Using SevenNet-0 as implemented in SevenNet, we computed the minimum optical phonon frequency and volume per atom of 14 crystals of space group Amm2 that contain oxygen, and the table shows them side by side.

```
crystal	min. optical phonon at Γ (cm⁻¹)	volume per atom (Å³)
WSnO5	-59.61	14.6
Sr2HfPbO6	-36.44	15.0
Ba2NbFeO6	87.81	14.1
NaLaPb2O6	-135.06	15.6
KScHf2O6	-43.84	14.0
ZnBe3O4	100.36	8.6
Ca2HfSnO6	-161.35	13.9
KInCu2O4	-230.75	13.5
BaHf2PbO6	29.71	14.7
Sr2TaBiO6	-77.29	17.5
KScNb2O6	-30.38	13.4
Li2NbSbO6	51.14	15.0
CsNaTa2O6	58.66	13.6
KScTi2O6	-94.98	12.2
```

No clear link between minimum optical phonon frequency and volume per atom emerges from these rows. Those that contain niobium, 3 in all, reach a mean minimum optical phonon frequency of 36.19 cm⁻¹, while the remaining crystals average -59.14 cm⁻¹.

Where the table lists a frequency below zero, the frequency is in fact imaginary. The structure in this form is therefore not stable.